This entry collects calculated values of the formation energy, volume per atom and effective hole mass for 12 crystals of space group R3. All calculations were carried out in the unnamed code at the r2SCAN+D3(BJ) level.

| crystal | formation energy (eV/atom) | volume per atom (Å³) | hole mass (mₑ) |
|---|---|---|---|
| Ga2SnI6 | −0.79 | 40.6 | 1.20 |
| Cd2AsPSe6 | −0.36 | 25.3 | 0.85 |
| Sn3SeS5 | −0.57 | 23.6 | 1.05 |
| Hf3SeS5 | −1.83 | 22.9 | 0.75 |
| Al7As6P | −0.62 | 22.2 | 0.29 |
| Ga7As6P | −0.46 | 22.0 | 0.14 |
| Mg2SiGeSe6 | −0.67 | 21.5 | 0.52 |
| Sc3Ga2InN6 | −1.19 | 13.3 | 2.16 |
| ScGaIn2O6 | −2.40 | 11.6 | 1.99 |
| Na2Li2TaNb3O12 | −2.81 | 11.2 | 2.64 |
| Na2Li2Ta3NbO12 | −2.89 | 11.2 | 2.57 |
| Mg2TiSnO6 | −2.80 | 10.7 | 1.69 |

With 40.6 Å³, Ga2SnI6 shows the largest volume per atom of the set, while Mg2TiSnO6, with 10.7 Å³, shows the smallest. A tendency can be seen for the volume per atom to be larger in those crystals whose formation energy is higher. One departure from this pattern concerns Ga7As6P and Ga2SnI6. The formation energy of Ga7As6P is higher (−0.46 eV/atom against −0.79 eV/atom), while its volume per atom is smaller (22.0 Å³ against 40.6 Å³). The 4 crystals that contain oxygen have a mean volume per atom of 11.2 Å³, against 23.9 Å³ for the remaining entries.